### Crystals that contain magnesium: band gaps

We used GPAW with r2SCAN to calculate the band gaps of 6 crystals that contain magnesium. The table shows the values. We took the structures from earlier relaxations with PBEsol. Unlike the other columns, the mean atomic mass comes from the formula, not from the calculations.

```
crystal                    band gap (eV)  mean atomic mass (u)
Li2MgIn (Heusler)                  0.000                    38
MgCuPdSn (F-43m)                   0.000                    78
MgZnCdO3 (P3m1)                    0.982                    42
MgTi2GeO6 (R3)                     1.735                    29
MgZnGe2O6 (R3)                     3.655                    33
RbMgF3 (cubic perovskite)          8.351                    33
```

There is a tendency for the mean atomic mass to decrease as the band gap increases. RbMgF3 and MgTi2GeO6 go against this tendency. The band gap of RbMgF3 is larger (8.351 eV against 1.735 eV), yet its mean atomic mass is higher (33 u against 29 u).